# Crystals of three elements: effective hole mass and birefringence

For 11 crystals of three elements, the table gives the effective hole mass and birefringence, as calculated with r2SCAN+D3(BJ)-ATM in the unnamed code.

```
crystal            hole mass (mₑ)  birefringence, extraordinary less ordinary index
LiScO2 (P6_3/mmc)            1.17                                             −0.27
KBrO3 (R3m)                  1.39                                             −0.13
KClO3 (R3m)                  2.37                                             −0.12
LuGaO3 (R-3c)                1.44                                             −0.07
ZnSiO3 (R3c)                 1.98                                             −0.03
NbCu3S4 (P-43m)              0.79                                              0.00
NbCu3Se4 (P-43m)             0.62                                              0.00
Y2CdS4 (spinel)              0.56                                              0.00
Zn3BeS4 (P-43m)              0.48                                              0.00
Al3AsP2 (P3m1)               0.34                                              0.00
SrCa2As2 (P-3m1)             0.62                                              0.08
```

Range of the birefringence: from -0.27 for LiScO2 to 0.08 for SrCa2As2. The effective hole mass tends to be smaller where the birefringence is higher. This does not hold for ZnSiO3 and LiScO2. The birefringence of ZnSiO3, -0.03, exceeds the -0.27 of LiScO2, but the effective hole mass of ZnSiO3 is larger: 1.98 mₑ against 1.17 mₑ. Mean birefringence: -0.12 for the 5 crystals that contain oxygen, 0.01 for the rest.